Computed density and lattice parameter c of crystals of space group P312 that contain aluminium

We computed density and lattice parameter c with PBE in VASP for 16 crystals of space group P312 that contain aluminium, and the table gives the results. The formula alone gives the mean atomic mass, so that column does not depend on the calculations.

| crystal | density (g/cm³) | c (Å) | mean atomic mass (u) |
|---|---|---|---|
| TiNbAl10 | 3.48 | 9.024 | 34.2 |
| Al10NiMo | 3.83 | 8.927 | 35.4 |
| TiAl10W | 4.37 | 9.003 | 41.8 |
| TaNbAl10 | 4.60 | 9.030 | 45.3 |
| CrAl10W | 4.63 | 8.821 | 42.1 |
| NbAl10W | 4.76 | 8.983 | 45.5 |
| Al10WMo | 4.92 | 8.885 | 45.8 |
| TaAl10W | 5.53 | 8.978 | 52.9 |
| AlInCu2O4 | 5.67 | 11.553 | 41.6 |
| Al7Ni3WMo | 6.32 | 8.522 | 53.7 |
| TiAl7Rh3W | 6.66 | 8.637 | 60.8 |
| NbAl7Rh3W | 7.02 | 8.604 | 64.5 |
| Al7Rh3WMo | 7.21 | 8.442 | 64.8 |
| TaAl7Rh3W | 7.82 | 8.635 | 71.9 |
| Al7Pt3WMo | 9.54 | 8.552 | 87.8 |
| Al7Ir3WMo | 9.67 | 8.442 | 87.1 |

With mean atomic masses of 41.8 u and 41.6 u, TiAl10W and AlInCu2O4 are almost alike in this respect, yet their lattice parameters c differ clearly (9.003 Å and 11.553 Å). If you compare crystals two at a time, the one with the higher mean atomic mass mostly has the smaller lattice parameter c. Look at TaNbAl10 and Al10NiMo to see that the rule is not strict: TaNbAl10 has a higher mean atomic mass (45.3 u against 35.4 u), but a larger lattice parameter c (9.030 Å against 8.927 Å). CrAl10W and TaAl10W form one more exception. Although TaAl10W has the higher mean atomic mass (52.9 u, compared with 42.1 u for CrAl10W), the lattice parameter c of TaAl10W is larger, at 8.978 Å against 8.821 Å. Among the crystals that contain tungsten, 12 in number, the mean lattice parameter c is 8.709 Å. For the other crystals it is 9.633 Å.